Computed band gap and ionisation energy for films that contain gallium

The values in the table below are the band gap and ionisation energy of 9 films that contain gallium, calculated with LDA using SIESTA. I should add that the structures used here had already been relaxed with PBE.

```
crystal	crystal structure	film	band gap (eV)	ionisation energy (eV)
AlGaO3(100)	C2/m	11.8 Å	2.8	7.20
GaAlN2(11-20)	R3m	9.5 Å	2.0	5.94
Al2GaInN4(010)	Cm	6.5 Å	1.6	5.87
Al3Ga2Sb4As(100)	Imm2	4.3 Å	0.8	5.06
GaAlSb2(010)	Cm	8.8 Å	0.8	4.79
GaIn2Sb2As(11-20)	P3m1	9.0 Å	0.8	4.81
GaAs(10-10)	wurtzite	14.0 Å	0.7	5.01
Ga5As4P(11-20)	R3m	6.0 Å	0.4	5.27
GaSb(110)	zinc blende	17.6 Å	0.3	4.57
```

Of all the crystals in the table, AlGaO3(100) has the highest ionisation energy, at 7.20 eV, while GaSb(110) has the lowest, at 4.57 eV. The band gap follows the ionisation energy fairly well, in the sense that crystals whose ionisation energy is higher mostly have a larger band gap too. Not every pair fits, though. Ga5As4P(11-20) has an ionisation energy of 5.27 eV and GaAlSb2(010) one of 4.79 eV, so Ga5As4P(11-20) is the one with the higher ionisation energy, and still its band gap of 0.4 eV is smaller than the 0.8 eV of GaAlSb2(010). Averaged over the 4 crystals that contain antimony, the ionisation energy is 4.81 eV, compared with 5.86 eV for the rest.